For 9 crystals of space group C2, the effective electron mass, mean nearest-neighbour distance, density and band gap given below were calculated with LDA using VASP.

```
crystal,electron mass (mₑ),mean nearest-neighbour distance (Å),density (g/cm³),band gap (eV)
In2Au2Se3S,0.3,2.45,7.65,0.7
CsCdI2Br,0.4,3.01,5.39,1.2
SnSiO4,0.6,1.69,3.37,3.0
Si3Ge3N8,0.4,1.75,4.79,3.2
TaGaO4,0.8,1.82,5.68,3.3
LaScTa2O8,1.4,1.96,7.82,3.6
Li2TaNbO6,1.3,1.97,5.59,3.6
SiGeO4,0.5,1.64,3.05,4.4
Si3GeO8,0.6,1.63,2.84,4.8
```

The highest density belongs to LaScTa2O8, at 7.82 g/cm³. The lowest belongs to Si3GeO8, at 2.84 g/cm³. Comparing any two crystals, the one with the higher density usually has the larger mean nearest-neighbour distance too. For LaScTa2O8 and CsCdI2Br, the density is 7.82 g/cm³ and 5.39 g/cm³, and the mean nearest-neighbour distance is 1.96 Å and 3.01 Å. Here the crystal with the higher density has the smaller mean nearest-neighbour distance, against the tendency. Averaged over the 4 crystals that contain silicon, the density is 3.51 g/cm³. For the remaining crystals the mean is 6.43 g/cm³.